Films that contain calcium: calculated density of states near the Fermi level and work function

For 7 films that contain calcium, the table reports density of states near the Fermi level and work function as obtained from calculations with PBE+D4. These calculations were carried out in CP2K. All calculations start from structures that had been relaxed with PBEsol.

| crystal | crystal structure | film | DOS within 0.2 eV of the Fermi level (states/eV per atom) | work function (eV) |
|---|---|---|---|---|
| CaLaCd2(110) | Heusler | 5.4 Å | 0.7 | 3.1 |
| CaAlSi(11-20) | – | 10 Å, Ca at the surface | 0.4 | 4.4 |
| Ba2Ca3Al5Si5(11-20) | – | 10 Å, Ba at the surface | 0.5 | 3.2 |
| CaSi2(11-20) | CdI2 type | 15.5 Å | 0.2 | 4.1 |
| Ca2GaSb(010) | Amm2 | 6.9 Å | 0.4 | 3.2 |
| CaN2(100) | I4/mmm | 8.9 Å | 0.6 | 2.5 |
| Sr2Ca3Al5Si5(11-20) | – | 10 Å, Sr at the surface | 0.4 | 3.9 |

- In most cases, a larger work function goes with a lower density of states near the Fermi level.
- CaLaCd2(110) runs against this tendency when compared with CaN2(100). Its work function is larger, with 3.1 eV as opposed to 2.5 eV. Its density of states near the Fermi level, however, is higher, with 0.7 states/eV per atom as opposed to 0.6 states/eV per atom.
- At 4.4 eV, the work function of CaAlSi(11-20) is the largest in the set. At 2.5 eV, that of CaN2(100) is the smallest.
- A mean work function of 3.9 eV is found for the 4 crystals that contain silicon. The other crystals give a mean of 2.9 eV.